The band gaps of crystals that contain sulfur

I used GPAW 26.7.0 with PBE0@PBE to calculate the band gaps for 8 crystals that contain sulfur. The table gives the values I obtained. For the geometry of each crystal I used structures relaxed earlier with rVV10. The column with the mean atomic mass only depends on the formula, so it is not a calculated result.

| crystal | band gap (eV) | mean atomic mass (u) |
|---|---|---|
| GaAsP2S6 (R3) | 2.11 | 39.90 |
| GeS (Pnma) | 2.62 | 52.34 |
| MoS2 (P6_3/mmc) | 2.05 | 53.36 |
| SnS2 (CdI2 type) | 2.57 | 60.94 |
| Ge2SeS (Pmn2_1) | 2.26 | 64.07 |
| Ge3SnSe2S2 (Pm) | 1.98 | 69.83 |
| GeBiSb3S7 (P3m1) | 1.40 | 72.61 |
| Ge4TeSe2S (Pm) | 1.84 | 76.02 |

The band gap ranges from 1.40 eV for GeBiSb3S7 to 2.62 eV for GeS. When I compared the band gap with the mean atomic mass, a larger band gap was most of the time linked to a lower mean atomic mass. An example that breaks the pattern is SnS2 compared with GaAsP2S6. Its band gap (2.57 eV) is larger than that of GaAsP2S6 (2.11 eV), and still its mean atomic mass (60.94 u) is higher than the 39.90 u of GaAsP2S6. Ge2SeS is another exception: its band gap is larger than that of MoS2 (2.26 eV against 2.05 eV), but its mean atomic mass is higher (64.07 u against 53.36 u).